# Calculated band gaps for crystals of three elements

The table lists the band gaps of 14 crystals of three elements, calculated with HSE06 in VASP. Before these calculations, the structures had been relaxed with r2SCAN+rVV10. The mean atomic mass is not a calculated result but follows from the formula.

| crystal | structure | band gap (eV) | mean atomic mass (u) |
|---|---|---|---|
| B4SbN3 | Amm2 | 0.0 | 25.88 |
| Zr2CS2 | I4/mmm | 0.0 | 51.72 |
| CoAsS3 | C2/m | 0.0 | 46.01 |
| CdPbSe2 | P-6m2 | 0.0 | 119.39 |
| Cd2SeS | P4/mmm | 0.5 | 83.96 |
| PdGeTe3 | C2/m | 0.7 | 112.37 |
| Ge2Bi2Se5 | P-3m1 | 0.8 | 106.45 |
| Sn2SeS | Pmc2_1 | 0.9 | 87.11 |
| Pb2TeSe | P2_1/m | 1.0 | 155.24 |
| B3SbN2 | R32 | 1.0 | 30.37 |
| GaIn2N3 | Cmcm | 1.2 | 56.90 |
| PbIF | P4/nmm | 2.6 | 117.70 |
| ZnMoO4 | I4_1/a | 3.0 | 37.55 |
| GaB2N3 | C2/m | 3.6 | 22.23 |

The band gap does not follow the mean atomic mass in any clear way here. With almost equal mean atomic mass, 119.39 u for CdPbSe2 and 117.70 u for PbIF, the two differ clearly in band gap: 0.0 eV against 2.6 eV.